Calculated electron affinity, ionisation energy and band gap of films with (11-20) faces

Here you find 8 films with (11-20) faces with their electron affinity, ionisation energy and band gap, all calculated with HSE06 using VASP 6.6.1. I took crystal structures that had already been relaxed with PBE.

| crystal | crystal structure | film | electron affinity (eV) | ionisation energy (eV) | band gap (eV) |
|---|---|---|---|---|---|
| Li4BrCl3(11-20) | R-3m | 9.3 Å | 1.515 | 7.2 | 5.69 |
| MgCdTe2(11-20) | R3m | 4.6 Å | 3.071 | 6.2 | 3.13 |
| Al2PN(11-20) | P3m1 | 7.0 Å | 3.412 | 5.8 | 2.40 |
| Ga2SbAs(11-20) | P3m1 | 10.6 Å | 3.840 | 5.1 | 1.30 |
| MgZn2CdO4(11-20) | P3m1 | 8.4 Å | 4.091 | 6.8 | 2.72 |
| Al4SbAsP2(11-20) | R3m | 10.1 Å | 4.346 | 5.4 | 1.04 |
| Al4AsP3(11-20) | R3m | 9.8 Å | 4.428 | 6.0 | 1.61 |
| PbSb2O6(11-20) | P-31m | 10.8 Å | 4.603 | 8.1 | 3.53 |

Crystals with a larger band gap mostly have a higher ionisation energy as well. Among the exceptions I count Li4BrCl3(11-20) and PbSb2O6(11-20). Here the crystal with the larger band gap, Li4BrCl3(11-20) (5.69 eV against 3.53 eV), has the lower ionisation energy (7.2 eV against 8.1 eV). I split the table into the 3 crystals that contain arsenic and the remaining ones. Their mean band gaps are 1.32 eV and 3.49 eV. No crystal in the table has a band gap above that of Li4BrCl3(11-20) (5.69 eV) or below that of Al4SbAsP2(11-20) (1.04 eV).